Computed band gaps across crystals that contain zinc

This page gives calculated band gaps for 6 crystals that contain zinc. The calculations were done in VASP at the RPBE+D3 level. The crystal structures had been relaxed with PBE before these calculations. Keep in mind that the mean atomic mass is worked out from the formula alone.

```
crystal          band gap (eV)  mean atomic mass (u)
CaZnCd (Ima2)              0.0                  72.6
Zn2TeS (P3m1)              0.5                  72.6
ZnTe (wurtzite)            1.3                  96.5
ZnGeO3 (R-3)               2.2                  37.2
ZnS (P6_3mc)               2.2                  48.7
Mg2ZnO3 (Immm)             2.7                  27.0
```

There is a rough trend that the mean atomic mass is lower where the band gap is larger. ZnTe and CaZnCd go the other way. Although the band gap of ZnTe (1.3 eV) is larger than that of CaZnCd (0.0 eV), the mean atomic mass of ZnTe (96.5 u) is higher than that of CaZnCd (72.6 u). The largest band gap in the table belongs to Mg2ZnO3 (2.7 eV), the smallest band gap to CaZnCd (0.0 eV).